**Comparison of crystals that contain aluminium by calculated minimum direct gaps**

Calculations with revPBE+D3(BJ) in VASP were carried out for 9 crystals that contain aluminium. The resulting minimum direct gaps are summarized in the table. The geometries used here had been obtained beforehand by relaxation with PBE. The mean atomic mass is not a result of the calculations but follows directly from the chemical formula.

```
crystal,structure,minimum direct gap (eV),mean atomic mass (u)
AlCuTe2,I-42d,1.10,86
AlInAs2,R3m,0.47,73
AlBAs2,R3m,0.47,47
Al2GaSb3,P3m1,0.47,81
NaLiAl2O4,Pc,4.52,18
GaAlAs2,R3m,0.72,62
AlP,zinc blende,3.19,29
Al2GaBN4,Pm,3.21,24
AlGaCu2O4,P-3m1,1.99,36
```

An inverse relation between mean atomic mass and minimum direct gap is seen: the crystals with a higher mean atomic mass mostly show a smaller minimum direct gap. One deviation is seen for AlCuTe2 compared with AlBAs2: the mean atomic mass is higher for AlCuTe2 (86 u) than for AlBAs2 (47 u), whereas the minimum direct gap of AlCuTe2 (1.10 eV) is larger than that of AlBAs2 (0.47 eV). When the table is divided into the 3 crystals that contain arsenic and the others, mean minimum direct gaps of 0.55 eV and 2.41 eV are found, respectively.